Substitution energy and distance to the site's neighbours calculated for silver-doped crystals

We calculated the substitution energy and distance to the site's neighbours of 13 silver-doped crystals with PBEsol, using VASP, and collect the results in the table below.

```json
[
  {"crystal": "MgAl7", "crystal structure": "R-3m", "defect": "Ag-doped, cell of 32 atoms", "substitution energy (eV)": -0.5, "mean distance to neighbours (Å)": 2.91},
  {"crystal": "VMn", "crystal structure": "CsCl type", "defect": "Ag-doped, cell of 32 atoms", "substitution energy (eV)": 3.1, "mean distance to neighbours (Å)": 2.57},
  {"crystal": "TlCu2Te2", "crystal structure": "I4/mmm", "defect": "Ag-doped, cell of 25 atoms", "substitution energy (eV)": 0.2, "mean distance to neighbours (Å)": 2.78},
  {"crystal": "SiGeO4", "crystal structure": "Cmmm", "defect": "Ag-doped, cell of 24 atoms", "substitution energy (eV)": 9.9, "mean distance to neighbours (Å)": 2.01},
  {"crystal": "ZnSnP2", "crystal structure": "I-42d", "defect": "Ag-doped, cell of 32 atoms", "substitution energy (eV)": 1.3, "mean distance to neighbours (Å)": 2.42},
  {"crystal": "FeNi6Pt", "crystal structure": "Fm-3m", "defect": "Ag-doped, cell of 32 atoms", "substitution energy (eV)": 1.3, "mean distance to neighbours (Å)": 2.53},
  {"crystal": "Ti3In", "crystal structure": "P6_3/mmc", "defect": "Ag-doped, cell of 24 atoms", "substitution energy (eV)": 1.2, "mean distance to neighbours (Å)": 2.90},
  {"crystal": "Al2CdSe4", "crystal structure": "I-4", "defect": "Ag-doped, cell of 35 atoms", "substitution energy (eV)": 1.7, "mean distance to neighbours (Å)": 2.58},
  {"crystal": "Mg4H7F", "crystal structure": "Amm2", "defect": "Ag-doped, cell of 24 atoms", "substitution energy (eV)": 3.5, "mean distance to neighbours (Å)": 1.93},
  {"crystal": "MgZn4BeSe6", "crystal structure": "P3m1", "defect": "Ag-doped, cell of 36 atoms", "substitution energy (eV)": 1.9, "mean distance to neighbours (Å)": 2.55},
  {"crystal": "Mg3Sb2", "crystal structure": "P-3m1", "defect": "Ag-doped, cell of 30 atoms", "substitution energy (eV)": 0.9, "mean distance to neighbours (Å)": 2.89},
  {"crystal": "Mg3ZnO4", "crystal structure": "Pm-3m", "defect": "Ag-doped, cell of 32 atoms", "substitution energy (eV)": 3.5, "mean distance to neighbours (Å)": 2.25},
  {"crystal": "TaNbRu6", "crystal structure": "P4/mmm", "defect": "Ag-doped, cell of 32 atoms", "substitution energy (eV)": 0.7, "mean distance to neighbours (Å)": 2.77}
]
```

The distance to the site's neighbours and the substitution energy are inversely correlated: where the distance to the site's neighbours is larger, the substitution energy is usually lower. Comparing Ag-doped VMn and Ag-doped ZnSnP2 shows a deviation from this behaviour, since Ag-doped VMn combines a larger distance to the site's neighbours (2.57 Å against 2.42 Å) with a substitution energy that is higher (3.1 eV against 1.3 eV). The substitution energy ranges from -0.5 eV for Ag-doped MgAl7 to 9.9 eV for Ag-doped SiGeO4.

Each defect is neutral, and its energy is stated for atoms exchanged with the pure elements.